Computed values of density of states near the Fermi level, maximum atomic spin moment and degree of spin polarisation near the Fermi level for crystals that contain tin

For 10 crystals that contain tin, the density of states near the Fermi level, maximum atomic spin moment and degree of spin polarisation near the Fermi level were obtained from WC calculations carried out with GPAW, and the results are collected in the following table. Before the calculations, the structures were relaxed with PBEsol. The mean atomic mass is not a result of the calculations but follows directly from the chemical formula.

```
crystal             DOS within 0.2 eV of the Fermi level (states/eV per atom)  mean atomic mass (u)  max. spin moment of an atom (μB)  degree of spin polarisation (%)
MnCu2SnS4 (I-42m)                                                         0.2                    54                             3.871                             26.9
FeCu2SnS4 (I-42m)                                                         0.4                    54                             2.844                             47.9
HfRuSn2O6 (P4/mmm)                                                        0.4                    61                             0.595                              7.9
Sr2RuSnO6 (C2/m)                                                          0.5                    49                             1.374                             99.5
FeRu2Sn (Heusler)                                                         0.6                    94                             2.989                             63.6
CaMnSn (P4/nmm)                                                           0.8                    71                             3.299                             18.6
V3Mn3Sn2 (Amm2)                                                           0.9                    69                             1.375                             25.0
V3Mn3Sn2 (P-6m2)                                                          0.9                    69                             1.451                             14.9
VFe2Sn (Heusler)                                                          1.1                    70                             0.574                             76.8
Co3Au3Sn2 (Amm2)                                                          1.2                   126                             1.539                             62.6
```

Within this set, the density of states near the Fermi level does not follow the degree of spin polarisation near the Fermi level in any recognizable way. Of all the entries, Sr2RuSnO6 shows the highest degree of spin polarisation near the Fermi level (99.5 %) and HfRuSn2O6 the lowest (7.9 %).

Calculations of this kind do not show whether all of these crystals can be made, and some of them exist only on paper.